Comparing band gaps across crystals of space group Pm that contain oxygen

We calculated the band gaps of 14 crystals of space group Pm that contain oxygen with r2SCAN. The calculations were run in VASP 6.6.1. The results are in the table. The structures used here come from an earlier relaxation with PBEsol. Unlike the other columns, the mean atomic mass is not calculated. It is taken from the formula.

| crystal | mean atomic mass (u) | band gap (eV) |
|---|---|---|
| ZrHfTi2O8 | 41.12 | 3.20 |
| CdSiH2O4 | 25.81 | 2.90 |
| BaSrTi2O6 | 41.67 | 2.43 |
| CdGeH2O4 | 31.38 | 1.98 |
| MgZn3O4 | 35.56 | 1.79 |
| CdSnH2O4 | 37.14 | 1.66 |
| KAgH2O2 | 30.16 | 1.43 |
| MoSnO5 | 42.09 | 0.83 |
| Mg2CdCoO4 | 35.49 | 0.23 |
| ZrHfNbGeO8 | 46.94 | 0.00 |
| TaNb2VO8 | 45.47 | 0.00 |
| ZrHfTiNbO8 | 44.87 | 0.00 |
| ZrHfV2O8 | 41.63 | 0.00 |
| TiWO5 | 44.53 | 0.00 |

Crystals with a larger band gap mostly have a lower mean atomic mass. This is a trend, not a strict rule. The trend does not hold for ZrHfTi2O8 and KAgH2O2. ZrHfTi2O8 has a band gap of 3.20 eV and KAgH2O2 one of 1.43 eV. Still, the mean atomic mass of ZrHfTi2O8 is higher: 41.12 u against 30.16 u. The same happens with BaSrTi2O6 and Mg2CdCoO4. BaSrTi2O6 has a larger band gap than Mg2CdCoO4, 2.43 eV compared with 0.23 eV. Its mean atomic mass is higher, though: 41.67 u compared with 35.49 u. The mean band gap is 0.00 eV for the 3 crystals that contain niobium. It is 1.50 eV for the other crystals. We can follow one element down its group: CdSiH2O4 2.90 eV, CdGeH2O4 1.98 eV, CdSnH2O4 1.66 eV. The band gap drops from each crystal to the next.

Calculations of this kind do not tell us if each crystal can be made. Some of these crystals are only known on paper.